Elastic constant C33, Debye temperature and volume per atom in a set of crystals that contain silver

This table holds calculated elastic constant C33, Debye temperature and volume per atom for 14 crystals that contain silver. The method was PET-OMAD-S, run in UPET. Unlike the other values, the mean atomic mass is simply worked out from the formula.

\begin{tabular}{lrrrrr}
\hline
crystal & structure & C33 (GPa) & elastic Debye temperature (K) & volume per atom (Å³) & mean atomic mass (u) \\
\hline
Ag2HgI4 & P-42m & 18.25 & 91.35 & 36.48 & 132 \\
BaAgSb & P6\_3/mmc & 47.60 & 210.44 & 30.45 & 122 \\
BaAgAs & P6\_3/mmc & 58.59 & 232.74 & 26.90 & 107 \\
LaAgPb2 & P4/nmm & 65.53 & 155.03 & 26.72 & 165 \\
BaAgTeF & P4/nmm & 44.96 & 176.16 & 24.03 & 98 \\
InAgS2 & I-42d & 69.26 & 205.18 & 23.89 & 72 \\
YAgSn & P-62m & 126.29 & 266.79 & 22.67 & 105 \\
Ag2Bi & R-3m & 114.32 & 161.08 & 21.46 & 142 \\
Al2CuAgS4 & I-42m & 101.69 & 326.11 & 19.29 & 44 \\
Cu2Ag2TeSe & P4mm & 102.98 & 116.45 & 18.13 & 92 \\
In2Ag3Au3 & P-6m2 & 158.07 & 174.20 & 17.79 & 143 \\
Al5Ag3 & P4/mmm & 153.14 & 262.83 & 16.25 & 57 \\
LiAg2 & CdI2 type & 121.54 & 260.21 & 16.01 & 74 \\
AgPtRu3 & R3m & 392.65 & 373.19 & 14.30 & 121 \\
\hline
\end{tabular}

Of all the crystals here, AgPtRu3 has the highest elastic constant C33: 392.65 GPa. At the other end sits Ag2HgI4, with 18.25 GPa. Compare the elastic constant C33 with the volume per atom. In most cases the crystal whose elastic constant C33 is higher has the smaller volume per atom.

YAgSn is an exception. Its elastic constant C33 is higher than that of Cu2Ag2TeSe (126.29 GPa against 102.98 GPa). Yet its volume per atom is larger: 22.67 Å³ against 18.13 Å³. For the 3 crystals that contain barium, the elastic constant C33 averages 50.38 GPa. For all the others it averages 129.43 GPa.